Calculations with PBE in VASP 6.6.1 supplied the elastic constants C44 for the 10 crystals of space group I-4m2 listed here. The mean atomic mass is included for reference. It depends only on the formula and not on any calculation. A calculation of this type cannot establish that a crystal can be made, and some of those considered here are so far known only from theory.

| crystal | C44 (GPa) | mean atomic mass (u) |
|---|---|---|
| Zn2HgTe2Se | 23.68 | 110.9 |
| MgCd2Te3 | 18.11 | 105.3 |
| Cd3TeS2 | 20.70 | 88.2 |
| Cd4HgS5 | 25.12 | 81.1 |
| ZrNiMoSi2 | 61.11 | 60.4 |
| Mg3Te2S | 19.07 | 60.0 |
| Zn5TeS4 | 39.28 | 58.3 |
| LaTi2TaO8 | 32.98 | 45.3 |
| Al3As2N | 56.58 | 40.8 |
| TiSi4C5 | 91.94 | 22.0 |

Where the elastic constant C44 is higher, the mean atomic mass is generally lower. The trend fails for ZrNiMoSi2 against LaTi2TaO8: ZrNiMoSi2 leads in elastic constant C44 (61.11 GPa against 32.98 GPa), but its mean atomic mass is higher (60.4 u against 45.3 u).